The table below lists Young's modulus and Poisson's ratio for 13 crystals that contain hafnium, all calculated with SevenNet-l3i5 in SevenNet 0.13.0.

<table>
<tr><th>crystal</th><th>Young's modulus (GPa)</th><th>Poisson's ratio</th></tr>
<tr><td>Hf2TiC2N (P-3m1)</td><td>369.00</td><td>0.239</td></tr>
<tr><td>Zr2Hf3N5 (Immm)</td><td>314.02</td><td>0.295</td></tr>
<tr><td>Hf2In2O7 (C2/m)</td><td>79.09</td><td>0.376</td></tr>
<tr><td>ZrHf (R-3m)</td><td>64.92</td><td>0.394</td></tr>
<tr><td>HfNiO3 (R-3)</td><td>162.29</td><td>0.338</td></tr>
<tr><td>HfCo4Mo (F-43m)</td><td>200.60</td><td>0.355</td></tr>
<tr><td>HfC (rock salt)</td><td>419.59</td><td>0.211</td></tr>
<tr><td>SrHfI2 (P-3m1)</td><td>63.93</td><td>0.267</td></tr>
<tr><td>Hf3Ti3Si2C4 (P3m1)</td><td>258.14</td><td>0.256</td></tr>
<tr><td>Zr4HfN5 (R-3m)</td><td>315.69</td><td>0.285</td></tr>
<tr><td>Hf3NbO8 (Amm2)</td><td>107.48</td><td>0.393</td></tr>
<tr><td>HfSiGe2O8 (P2)</td><td>232.71</td><td>0.320</td></tr>
<tr><td>ZrHfVRe3 (P6_3mc)</td><td>29.49</td><td>0.479</td></tr>
</table>

On the whole, crystals with a higher Young's modulus have a lower Poisson's ratio, though not every pair follows this. Not every pair follows it. For HfCo4Mo the Young's modulus is 200.60 GPa and for SrHfI2 it is 63.93 GPa, but the Poisson's ratio of HfCo4Mo (0.355) is higher than that of SrHfI2 (0.267). For ZrHf and SrHfI2 the Young's modulus is close, 64.92 GPa against 63.93 GPa. The Poisson's ratio is not: 0.394 against 0.267. The Poisson's ratio of ZrHfVRe3 is highest in the table at 0.479, while that of HfC is lowest at 0.211. If we group the 3 crystals that contain carbon on their own, their Poisson's ratio averages 0.235. The others average 0.350.

These results don't settle whether each crystal can be made. Some of them exist only on paper.